### Band gaps of crystals of three elements

The table lists the band gaps of 10 crystals of three elements, calculated with PW91 in ABINIT. All structures used here had previously been relaxed with LDA. Unlike the other columns, the mean atomic mass is not calculated but taken from the formula.

\begin{tabular}{lrrr}
\hline
crystal & structure & mean atomic mass (u) & band gap (eV) \\
\hline
HfMoN2 & P-3m1 & 75.61 & 0.000 \\
Ga2CS & P3m1 & 45.88 & 1.219 \\
Cs2ICl & R-3m & 107.04 & 4.259 \\
LiTaO3 & R3c & 47.18 & 3.850 \\
Al2CS & P3m1 & 24.51 & 1.634 \\
Si2GeO6 & C222 & 24.98 & 4.956 \\
K2TeCl6 & Fm-3m & 46.50 & 2.241 \\
Tl2TeCl6 & Fm-3m & 83.23 & 2.246 \\
TiSi2O6 & C222 & 22.23 & 4.430 \\
In2CS & P3m1 & 68.43 & 0.000 \\
\hline
\end{tabular}

Comparing the band gap with the mean atomic mass for these crystals gives no clear relation. For Al2CS 1.634 eV, Ga2CS 1.219 eV, In2CS 0.000 eV, where only one element changes down its group, the band gap becomes smaller at every step. Of the crystals in the table, 3 contain oxygen. Their mean band gap is 4.412 eV, while that of the others is 1.657 eV.